The following 11 crystals of four elements are shown with band gaps. The calculations used r2SCAN+D3(BJ) and were run in GPAW. The structures were not relaxed with the method used here. They were relaxed with PBEsol first. The mean atomic mass is fixed by the formula. It is not an output of the calculations.

```
crystal     structure  mean atomic mass (u)  band gap (eV)
Ga2InAsN2        P3m1                  59.5          0.000
Cu3Ag3SnBi       Pmm2                 105.2          0.000
CuAgAuSn         P3m1                 121.8          0.000
CdHgSeS          P3m1                 106.0          0.323
Cu2ZnSnS4       I-42m                  54.9          0.333
AlInCu2Te4        I-4                  97.4          0.995
Li2AgAuO2        Fmmm                  58.5          1.710
ZnCdSn2O6          R3                  51.1          1.901
Li2AlGaTe4        I-4                  77.6          2.017
RbLaSn2O6      P4/mmm                  55.8          2.100
AlGaInN3         P2_1                  42.3          2.197
```

For mean atomic mass, Cu2ZnSnS4 and RbLaSn2O6 are close, at 54.9 u and 55.8 u. For band gap they are far apart, at 0.333 eV and 2.100 eV. Most pairs of crystals follow one pattern. The one with the higher mean atomic mass has the smaller band gap. This does not hold for Li2AlGaTe4 and Cu2ZnSnS4. Li2AlGaTe4 has the higher mean atomic mass of the two, 77.6 u against 54.9 u. Its band gap of 2.017 eV is larger than the 0.333 eV of Cu2ZnSnS4. CdHgSeS and Ga2InAsN2 likewise do not follow the tendency. With 106.0 u, the mean atomic mass of CdHgSeS is higher than the 59.5 u of Ga2InAsN2. Its band gap of 0.323 eV is nonetheless larger than 0.000 eV. Averaged over the 3 crystals that contain oxygen, the band gap is 1.904 eV. For the others it is 0.733 eV.